For 11 crystals that contain boron we have calculated the density and density of states near the Fermi level with r2SCAN, using the unnamed plane-wave code, and the results are collected in the following table. The mean atomic mass needs no calculation of this kind, since the formula determines it.

| crystal | structure | mean atomic mass (u) | density (g/cm³) | DOS within 0.2 eV of the Fermi level (states/eV per atom) |
|---|---|---|---|---|
| Hf2Pt3Ir3B2 | P4mm | 154.1 | 17.287 | 0.36 |
| Ti2Pt3Ir3B2 | P4mm | 127.9 | 14.676 | 0.44 |
| LuB2 | P6/mmm | 65.5 | 9.793 | 0.26 |
| HfVB2 | Pmn2_1 | 62.8 | 9.518 | 0.39 |
| HfTiB2 | Pmn2_1 | 62.0 | 8.733 | 0.45 |
| Nb6BC3 | Amm2 | 60.4 | 8.208 | 0.40 |
| Nb2CrB2 | P4/mbm | 51.9 | 7.549 | 0.32 |
| In2BSb3 | P-3m1 | 101.0 | 6.932 | 0.41 |
| YB2 | P6/mmm | 36.8 | 5.037 | 0.29 |
| AlNiBN | P4/nmm | 27.6 | 4.959 | 0.16 |
| LaB6 | Pm-3m | 29.1 | 4.726 | 0.13 |

The density spans a range from 4.726 g/cm³ for LaB6 up to 17.287 g/cm³ for Hf2Pt3Ir3B2. A higher density mostly goes together with a higher mean atomic mass in this table, although some crystals depart from this. HfTiB2 is an exception: its density is higher than that of In2BSb3 (8.733 g/cm³ against 6.932 g/cm³), yet its mean atomic mass is lower, 62.0 u against 101.0 u. The atoms of In2BSb3 are heavier than those of HfTiB2, yet In2BSb3 is less dense. The explanation is that each atom takes up more room, 24.183 Å³ against 11.788 Å³, and since density is mean atomic mass over volume per atom, the volume wins.